**Computed density of states near the Fermi level and Fermi velocity across crystals of space group Cmmm**

This brief covers 9 crystals of space group Cmmm. Their density of states near the Fermi level and Fermi velocity were calculated with PBEsol, run in GPAW. Mean atomic masses are given for reference and follow from the formulae.

| crystal | mean atomic mass (u) | DOS within 0.2 eV of the Fermi level (states/eV per atom) | mean Fermi velocity (×10⁵ m/s) |
|---|---|---|---|
| AlCu | 45.26 | 0.259 | 8.648 |
| NbMo | 94.43 | 0.606 | 7.880 |
| NbWMo2 | 117.16 | 0.451 | 7.410 |
| AlW | 105.41 | 0.489 | 6.806 |
| RuW | 142.45 | 0.492 | 4.682 |
| AgIr | 150.05 | 1.026 | 4.043 |
| NbMn | 73.92 | 1.096 | 3.857 |
| Ti2AlCu | 46.57 | 1.047 | 3.003 |
| V2GeO | 47.63 | 0.722 | 2.984 |

Where the density of states near the Fermi level is higher, the Fermi velocity is mostly lower. For NbMo and AlW the order is different: NbMo has the higher density of states near the Fermi level (0.606 states/eV per atom versus 0.489 states/eV per atom), while its Fermi velocity (7.880 ×10⁵ m/s) is higher than that of AlW (6.806 ×10⁵ m/s).